The data set covers 10 films with (100) faces. Their minimum direct gap, ionisation energy, mean nearest-neighbour distance and surface energy are computed values, from PBEsol calculations run in GPAW.

```
crystal	crystal structure	film	minimum direct gap (eV)	ionisation energy (eV)	mean nearest-neighbour distance (Å)	surface energy (J/m²)
Ag2SnTe3(100)	Imm2	4.6 Å	0.63	4.8	2.68	0.3
Pb2SeS(100)	Pmn2_1	6.4 Å	0.98	4.5	2.69	0.5
TiSiO4(100)	Cmmm	6.2 Å	3.47	7.8	1.76	0.6
BaCu2S2(100)	I4/mmm	7.7 Å	0.44	3.8	2.42	0.7
TaAlO4(100)	C2/m	5.8 Å	4.42	7.7	1.85	0.7
AlGa4As5(100)	Imm2	6.0 Å	0.47	5.1	2.46	0.8
Al2GaAs3(100)	Imm2	6.0 Å	0.64	5.3	2.45	0.8
Al2AsP(100)	Pmn2_1	9.9 Å	0.80	5.5	2.37	0.9
GeO2(100)	rutile	6.6 Å	2.40	8.5	1.86	1.1
Si3C(100)	Pmn2_1	10.0 Å	0.70	4.9	1.86	1.3
```

The values of minimum direct gap span from 0.44 eV (BaCu2S2(100)) up to 4.42 eV (TaAlO4(100)). On the whole, minimum direct gap and ionisation energy rise together: where the minimum direct gap is larger, the ionisation energy tends to be higher as well. One counter-example is Pb2SeS(100), whose minimum direct gap of 0.98 eV is larger than the 0.47 eV of AlGa4As5(100). Even so, its ionisation energy is lower, at 4.5 eV compared with 5.1 eV. Of the crystals in the table, 3 contain oxygen. Their mean minimum direct gap is 3.43 eV, whereas the others average 0.67 eV.